# Calculated volume per atom and density of crystals of space group R3m

The volume per atom and density given here for 8 crystals of space group R3m were obtained by calculation, with SevenNet-l3i5 as the method and SevenNet as the code.

```
crystal,volume per atom (Å³),density (g/cm³)
Si4Ge,21.03,2.9
ZnAlPS,20.49,3.1
SiGe13,23.46,4.9
AlGa3Sb4,29.67,5.1
In4Sb2AsP,32.29,5.2
MgHgTe2,36.02,5.5
CaMg2HgO4,12.05,6.1
TaNbCN,11.21,11.1
```

- Sorting the table by density does not bring the volume per atom into any recognisable order.
- The density of a crystal is its mean atomic mass divided by its volume per atom. With the mass in u and the volume in Å³, multiplying the quotient by 1.6605 gives the density in g/cm³.
- Among all entries, TaNbCN shows the highest density and Si4Ge the lowest density, with values of 11.1 g/cm³ and 2.9 g/cm³ respectively.